Crystals that contain copper: calculated volume per atom, Drude plasma energy, product of resistivity and mean free path and density of states near the Fermi level

The volume per atom, Drude plasma energy, product of resistivity and mean free path and density of states near the Fermi level given here for 10 crystals that contain copper were obtained by calculation, with PBEsol as the method and VASP as the code.

```
crystal            volume per atom (Å³)  Drude plasma energy (eV)  resistivity × mean free path (×10⁻¹⁶ Ω m²)  DOS within 0.2 eV of the Fermi level (states/eV per atom)
AlCuMo (Imma)                    13.326                      3.32                                       17.37                                                        0.5
CuAgSn2 (Pmm2)                   20.834                      7.34                                       10.79                                                        0.4
CuAgRhIr (P3m1)                  14.008                      5.78                                        7.67                                                        0.9
NiCu3 (Pmm2)                     11.070                      5.82                                        8.05                                                        0.5
Al2CuPt (P3m1)                   14.465                      6.88                                        9.21                                                        0.4
CuAgSb2 (P-3m1)                  20.936                      7.15                                        9.76                                                        0.4
CoCuPt2 (I-4m2)                  13.157                      4.71                                        8.52                                                        1.0
Cu2AgAuSn2 (I4mm)                17.791                      7.04                                       10.89                                                        0.3
Ti3AlCu2 (P4/mmm)                14.425                      4.39                                        9.49                                                        1.0
CuRu5 (P-6m2)                    13.147                      6.68                                        6.05                                                        0.8
```

- For CuAgRhIr and NiCu3, the Drude plasma energy is almost equal, at 5.78 eV and 5.82 eV, whereas the density of states near the Fermi level is clearly different, at 0.9 states/eV per atom and 0.5 states/eV per atom.
- Across the table, crystals with a higher Drude plasma energy mostly have a lower density of states near the Fermi level, although the link is not strict.
- A counterexample appears with CuAgRhIr and AlCuMo: with 5.78 eV against 3.32 eV, CuAgRhIr has the higher Drude plasma energy, and still its density of states near the Fermi level is higher, at 0.9 states/eV per atom compared with 0.5 states/eV per atom.